Basal-plane product of resistivity and mean free path, density, c-axis Drude plasma energy and c-axis phonon-limited resistivity at 300 K of elemental crystals

This covers 8 elemental crystals. For each one the table gives basal-plane product of resistivity and mean free path, density, c-axis Drude plasma energy and c-axis phonon-limited resistivity at 300 K, calculated with PBEsol in the unnamed plane-wave code.

| crystal | basal-plane product of resistivity and mean free path (×10⁻¹⁶ Ω m²) | density (g/cm³) | c-axis Drude plasma energy (eV) | c-axis phonon-limited resistivity at 300 K (μΩ cm) |
|---|---|---|---|---|
| Al (hcp) | 4.96 | 2.746 | 13.254 | 2 |
| In (hcp) | 7.83 | 7.425 | 10.756 | 9 |
| Ru (hcp) | 5.12 | 12.602 | 9.571 | 5 |
| Tc (hcp) | 5.51 | 11.605 | 9.402 | 11 |
| Cu (R-3m) | 6.67 | 9.328 | 8.720 | 2 |
| Ru (R-3m) | 4.62 | 12.566 | 5.365 | 19 |
| Pd (R-3m) | 3.90 | 12.114 | 4.857 | 21 |
| Y (R-3m) | 14.40 | 4.771 | 3.405 | 52 |

The c-axis Drude plasma energy ranges from 3.405 eV for Y to 13.254 eV for Al. Crystals with a higher c-axis Drude plasma energy mostly have a lower c-axis phonon-limited resistivity at 300 K. It's a tendency, not a rule. It doesn't hold for every pair. In has a c-axis Drude plasma energy of 10.756 eV and Cu one of 8.720 eV. Still, the c-axis phonon-limited resistivity at 300 K of In (9 μΩ cm) is higher than that of Cu (2 μΩ cm).